The following table gathers calculated elastic constant C33, maximum zone-centre phonon frequency without LO shift, density of states near the Fermi level and Grüneisen parameter for 10 crystals that contain nitrogen. The calculations were performed in VASP 6.6.1 at the PBEsol level.

\begin{tabular}{lrrrrr}
\hline
crystal & structure & C33 (GPa) & max. phonon at Γ, no LO shift (cm⁻¹) & DOS within 0.2 eV of the Fermi level (states/eV per atom) & Grüneisen parameter at 300 K \\
\hline
TaW2N3 & R32 & 781 & 558.9 & 0.441 & 2.213 \\
HfTaN2 & P-3m1 & 694 & 513.1 & 0.410 & 1.958 \\
Hf3TiN4 & P4/mmm & 624 & 655.3 & 0.343 & 1.831 \\
ZrHfN2 & R-3m & 437 & 525.3 & 0.309 & 1.764 \\
Ti2CN & P4/mmm & 597 & 609.0 & 0.307 & 1.730 \\
AlBPN & R3m & 396 & 857.8 & 0.273 & 0.721 \\
Zr2CN & P4/mmm & 541 & 522.3 & 0.251 & 1.705 \\
Hf2CN & P4/mmm & 607 & 555.0 & 0.216 & 1.716 \\
Ga3AsN2 & I-4m2 & 159 & 552.7 & 0.095 & 0.829 \\
Ga2PN & P3m1 & 254 & 561.6 & 0.086 & 0.939 \\
\hline
\end{tabular}

Of the crystals in the table, TaW2N3 has the largest Grüneisen parameter, at 2.213, and AlBPN the smallest, at 0.721. Taken as a whole, the table shows the Grüneisen parameter increasing with the elastic constant C33, albeit not in every case. The tendency does not hold for Hf2CN and ZrHfN2. Although the elastic constant C33 of Hf2CN is higher (607 GPa as against 437 GPa), its Grüneisen parameter of 1.716 is smaller than the 1.764 of ZrHfN2. Down the group, the Grüneisen parameter follows no single direction: Ti2CN 1.730, Zr2CN 1.705, Hf2CN 1.716.